# A table of band gap and volume per atom for crystals that contain sulfur

The table below lists the band gap and volume per atom of 9 crystals that contain sulfur, all calculated with PBE in GPAW.

<table>
<tr><th>crystal</th><th>band gap (eV)</th><th>volume per atom (Å³)</th></tr>
<tr><td>SnPbTeS (R3m)</td><td>0.25</td><td>29.683</td></tr>
<tr><td>InAuTeS (R3m)</td><td>0.00</td><td>29.551</td></tr>
<tr><td>Zn3Hg5SeS7 (P3m1)</td><td>0.00</td><td>24.756</td></tr>
<tr><td>Mg8SeS7 (P3m1)</td><td>2.63</td><td>23.512</td></tr>
<tr><td>ZnHgS2 (P-4m2)</td><td>0.52</td><td>23.324</td></tr>
<tr><td>Sr2TiOsS6 (I4/m)</td><td>0.00</td><td>20.794</td></tr>
<tr><td>ZrTiS4 (P-4m2)</td><td>0.27</td><td>19.580</td></tr>
<tr><td>Hf2Si2SeS (P4mm)</td><td>0.00</td><td>17.631</td></tr>
<tr><td>LiGaS2 (P-3m1)</td><td>1.44</td><td>16.832</td></tr>
</table>

In this table, volume per atom and band gap show no clear relation to each other.